**Crystals of space group P4/mmm compared by density and mean nearest-neighbour distance**

The table lists the density and mean nearest-neighbour distance of 16 crystals of space group P4/mmm, calculated with PET-MAD-S 1.6 in UPET. The mean atomic mass is fixed by the formula and is not an output of the calculations.

```
crystal     mean atomic mass (u)  density (g/cm³)  mean nearest-neighbour distance (Å)
Tl2IBr                       154             7.22                               3.5536
Cs2AgSbBr6                    97             4.54                               3.0225
Ca2SO                         32             2.80                               2.6672
Ta3WMo2                      153            15.12                               2.7837
Ti2Fe4SnC                     56             8.00                               2.4308
In2PN                         69             6.78                               2.5379
LiBi                         108             7.53                               3.1878
La2TlCdAg4                   128             9.05                               3.1028
Ti2TaNbRu4                    97            10.50                               2.6959
InTl                         160             9.28                               3.2568
CuAu                         130            14.80                               2.6966
MgAlNi6C2                     43             6.65                               2.0270
CaMgH4                        11             1.77                               2.1422
ZnAl                          46             4.89                               2.6453
CdPbTe2                      144             7.51                               3.1620
LiZn4Bi2P                     90             5.46                               2.6450
```

The mean nearest-neighbour distance ranges from 2.0270 Å for MgAlNi6C2 to 3.5536 Å for Tl2IBr. Crystals with a larger mean nearest-neighbour distance mostly have a higher mean atomic mass as well. The tendency does not hold for LiBi and Ta3WMo2. Although LiBi has the larger mean nearest-neighbour distance of the two (3.1878 Å, 2.7837 Å), its mean atomic mass of 108 u is lower than the 153 u of Ta3WMo2. Likewise, Ca2SO and Ti2Fe4SnC do not follow the pattern. Ca2SO has the larger mean nearest-neighbour distance, 2.6672 Å against 2.4308 Å. Its mean atomic mass, however, is lower than the one obtained for Ti2Fe4SnC: 32 u compared with 56 u. With almost equal mean nearest-neighbour distances, 2.6966 Å for CuAu and 2.6453 Å for ZnAl, the two still differ clearly in mean atomic mass (130 u, 46 u).